### Exercise: electron affinity and surface energy for a set of films with (010) faces

The table below lists the electron affinity and surface energy of 13 films with (010) faces, all calculated with PBEsol in GPAW 26.7.0.

```
crystal            crystal structure    film  electron affinity (eV)  surface energy (J/m²)
RbYCdAs2(010)                 Cmc2_1  22.5 Å                   3.090                   0.93
Al2Ga3Sb3As2(010)                 Cm   8.4 Å                   4.120                   0.62
Cd5Te4Se(010)                    R3m   9.1 Å                   3.975                   0.27
AlGa2InS6(010)                    Cm   3.7 Å                   4.264                   0.44
MgZn3O4(010)                      Cm   4.9 Å                   3.962                   1.19
Ga3InAs4(010)                     Cm   8.2 Å                   3.827                   0.53
HfTiO4(010)                       Pc   5.3 Å                   4.186                   0.70
ZnGeN2(010)                   Pna2_1   9.6 Å                   4.386                   1.84
Ge3SnTe4(010)                     Cm   4.2 Å                   4.024                   0.28
Hg6Te5Se(010)                     Cm  20.5 Å                   4.817                   0.19
AlGa4As5(010)                     Cm   6.0 Å                   4.923                   0.76
GaAlAs2(010)                  Pmc2_1  20.8 Å                   3.977                   0.71
GaCuSeS(010)                      Cc   7.7 Å                   4.051                   0.47
```

The surface energy is highest for ZnGeN2(010) (1.84 J/m²) and lowest for Hg6Te5Se(010) (0.19 J/m²). In this table there is no clear relation between the surface energy and the electron affinity. The 3 crystals that contain tellurium have a mean surface energy of 0.25 J/m², while the others average 0.82 J/m².